Crystals that contain phosphorus and their calculated minimum direct gaps

This table holds calculated values of the minimum direct gaps for 6 crystals that contain phosphorus, obtained with r2SCAN0+D4 in the unnamed code. Before these calculations, the crystal structures are relaxed with PBE. The mean atomic mass in the table is not a result of the calculations but follows from the formula.

| crystal | structure | mean atomic mass (u) | minimum direct gap (eV) |
|---|---|---|---|
| In2SbP | P-4m2 | 95.59 | 0.984 |
| In2AsP | P-4m2 | 83.88 | 1.470 |
| In5As2P3 | R3m | 81.69 | 1.492 |
| Ga5As2P3 | R3m | 59.14 | 2.662 |
| Al2GaIn2P5 | R3m | 50.82 | 2.713 |
| Al5As2P3 | R3m | 37.77 | 4.035 |

Sorting the crystals by mean atomic mass gives exactly the reverse of their order by minimum direct gap, without exception. The series Al5As2P3 4.035 eV, Ga5As2P3 2.662 eV, In5As2P3 1.492 eV differs only in one element, taken from successive rows of one group, and the minimum direct gap falls throughout. Al5As2P3 has the largest minimum direct gap in the table, 4.035 eV, and In2SbP has the smallest, 0.984 eV.